For 18 crystals that contain bismuth, the volume per atom, formation energy and density were calculated with PBEsol using VASP 6.6.1, and the table gives the results. Unlike the other columns, the mean atomic mass follows directly from the formula.

\begin{tabular}{lrrrrr}
\hline
crystal & structure & mean atomic mass (u) & volume per atom (Å³) & formation energy (eV/atom) & density (g/cm³) \\
\hline
ScGe2BiO6 & Amm2 & 49.5 & 14.4 & -1.5769 & 5.7 \\
TiAlBi2O6 & Fm-3m & 58.9 & 11.4 & -2.1197 & 8.6 \\
CaScPbBiO6 & F-43m & 59.7 & 13.8 & -2.0094 & 7.2 \\
GaIn2BiO6 & R3 & 60.4 & 12.6 & -1.6009 & 8.0 \\
MgZnBi4O12 & Pm & 62.1 & 13.4 & -1.0723 & 7.7 \\
MnBiO3 & P4mm & 62.4 & 11.9 & -1.4618 & 8.7 \\
LaAl2Bi5O12 & Cm & 71.5 & 14.7 & -2.0017 & 8.1 \\
Al2BiAs & R3m & 84.5 & 27.2 & -0.0970 & 5.2 \\
GeBi2S4 & I-4m2 & 88.4 & 23.9 & -0.2536 & 6.1 \\
Na5Sr2Bi3 & I4/mmm & 91.7 & 34.5 & -0.5105 & 4.4 \\
Ga2InBiAs2 & P3m1 & 102.2 & 27.4 & -0.1180 & 6.2 \\
Li2PbBiSb & P4mm & 110.4 & 27.7 & -0.1071 & 6.6 \\
CuAg5Bi2 & Pmm2 & 127.6 & 19.2 & 0.0864 & 11.0 \\
Ga2In2Bi3P & Pmm2 & 128.4 & 31.3 & 0.0193 & 6.8 \\
SrFePbBi & I4/mmm & 139.9 & 27.1 & -0.0866 & 8.6 \\
Cs2AuBiI6 & P4/mmm & 143.3 & 42.8 & -0.9368 & 5.6 \\
Pd4PtRuBi6 & R-3 & 164.6 & 21.9 & -0.1918 & 12.5 \\
Lu2Pt2BiSb & R3m & 178.5 & 22.9 & -1.1216 & 12.9 \\
\hline
\end{tabular}

Cs2AuBiI6 has the largest volume per atom, 42.8 Å³, while TiAlBi2O6 has the smallest, 11.4 Å³. The volume per atom and the mean atomic mass mostly rise together across the table. Na5Sr2Bi3 and Pd4PtRuBi6 run against this tendency: Na5Sr2Bi3 has the larger volume per atom (34.5 Å³ against 21.9 Å³), yet its mean atomic mass is lower, 91.7 u against 164.6 u. The comparison of Al2BiAs with CuAg5Bi2 gives one more exception. Although Al2BiAs has the larger volume per atom (27.2 Å³ against 19.2 Å³), its mean atomic mass is lower than that of CuAg5Bi2 (84.5 u against 127.6 u). Al2BiAs and SrFePbBi match closely in volume per atom (27.2 Å³, 27.1 Å³) yet not in mean atomic mass (84.5 u, 139.9 u). Split by whether they contain oxygen, the crystals differ in mean volume per atom: 13.2 Å³ for those 7, 27.8 Å³ for the others.